Listed below are 19 films with (010) faces that contain phosphorus. Their ionisation energy, electron affinity, surface energy and mean nearest-neighbour distance were calculated in VASP with PBEsol.

| crystal | crystal structure | film | ionisation energy (eV) | electron affinity (eV) | surface energy (J/m²) | mean nearest-neighbour distance (Å) |
|---|---|---|---|---|---|---|
| Al2GaIn2P5(010) | Cm | 4.0 Å | 5.70 | 3.8 | 0.671 | 2.34 |
| Al2PN(010) | Cm | 5.2 Å | 5.51 | 3.8 | 1.291 | 1.96 |
| Ga4InSb4P(010) | Cm | 4.3 Å | 4.95 | 3.9 | 0.452 | 2.51 |
| Ga2In3As2P3(010) | Imm2 | 8.2 Å | 4.92 | 4.1 | 0.658 | 2.46 |
| Al3Ga3Sb2As3P(010) | Cm | 18.4 Å | 4.92 | 4.3 | 0.660 | 2.45 |
| Al2Ga3AsP4(010) | Cm | 7.8 Å | 5.44 | 4.3 | 0.868 | 2.34 |
| Al2GaAsP2(010) | Imm2 | 7.8 Å | 5.44 | 4.4 | 0.876 | 2.36 |
| Al5InAs3P3(010) | Cm | 12.0 Å | 5.41 | 4.4 | 0.843 | 2.39 |
| AlGa3As2P2(010) | Cm | 9.8 Å | 5.22 | 4.5 | 0.800 | 2.37 |
| GaIn2AsP2(010) | Imm2 | 6.1 Å | 4.90 | 4.5 | 0.761 | 2.45 |
| Al2GaInSb2P2(010) | Cm | 6.2 Å | 5.03 | 4.5 | 0.538 | 2.46 |
| Al3GaP4(010) | Cm | 5.8 Å | 5.75 | 4.6 | 0.931 | 2.33 |
| GaInAsP(010) | Pm | 6.1 Å | 5.22 | 4.6 | 0.696 | 2.42 |
| Ga3AsPN(010) | Cm | 5.5 Å | 5.29 | 4.7 | 0.843 | 2.08 |
| Al4AsP3(010) | Cm | 9.8 Å | 5.61 | 4.8 | 0.935 | 2.35 |
| AlGaInP3(010) | Cm | 5.9 Å | 5.45 | 5.0 | 0.885 | 2.37 |
| OsP2(010) | Pnnm | 5.9 Å | 5.12 | 5.0 | 2.085 | 2.24 |
| Ga3AsP2(010) | Cm | 5.8 Å | 5.29 | 5.0 | 0.830 | 2.36 |
| Al2InP3(010) | Imm2 | 5.9 Å | 5.56 | 5.2 | 1.014 | 2.38 |

Of all entries, Al3GaP4(010) has the highest ionisation energy and GaIn2AsP2(010) the lowest ionisation energy, with 5.75 eV and 4.90 eV. Mostly, a crystal with a higher ionisation energy has a smaller mean nearest-neighbour distance.

For Al2InP3(010) the ionisation energy is higher than for OsP2(010) (5.56 eV, 5.12 eV), but the mean nearest-neighbour distance is larger (2.38 Å, 2.24 Å). For the 3 crystals that contain antimony, the mean ionisation energy is 4.97 eV, compared with 5.36 eV for the rest.